Point defects in crystals that contain tellurium: defect formation energy, outward shift of the neighbours and maximum shift of a host atom

The table below gives the defect formation energy, outward shift of the neighbours and maximum shift of a host atom of 7 point defects in crystals that contain tellurium, calculated with PBEsol in GPAW.

```
crystal     crystal structure                                                      defect  defect formation energy (eV)  mean outward shift of neighbours (Å)  max. shift of a host atom (Å)
CsRbTeSe4                  Cm           Te-on-Se antisite (site 2 of 2), cell of 28 atoms                           0.2                                   0.1                          0.134
GeBiTe2                  R-3m                         Te-on-Ge antisite, cell of 28 atoms                           0.3                                   0.1                          0.148
BiSbTe3                     –                  Te-on-Bi antisite, sheet, cell of 20 atoms                           1.1                                   0.0                          0.454
Bi2Te3                      –           Te vacancy (6-fold site), sheet, cell of 34 atoms                           1.5                                  -0.1                          0.146
GeSb2Te3Se                  –                         Se vacancy, sheet, cell of 27 atoms                           1.7                                  -0.1                          0.192
Na2Li2TeSe                R3m  Na vacancy (next to 6 Li, 3 Se and 1 Te), cell of 23 atoms                           2.5                                  -0.2                          0.597
Cd4TeSe3                P-43m                         Te-on-Cd antisite, cell of 32 atoms                           2.5                                   0.1                          0.246
```

A nearly identical maximum shift of a host atom need not mean a similar defect formation energy, as the Te-on-Ge antisite in GeBiTe2 (0.148 Å, 0.3 eV) and the Te vacancy in Bi2Te3 (0.146 Å, 1.5 eV) show. The maximum shifts of a host atom and defect formation energies broadly rise together: crystals with a larger maximum shift of a host atom mostly show a higher defect formation energy. The Te-on-Bi antisite in BiSbTe3 is an exception: its maximum shift of a host atom is larger than that of the Se vacancy in GeSb2Te3Se (0.454 Å against 0.192 Å), yet its defect formation energy is lower (1.1 eV against 1.7 eV).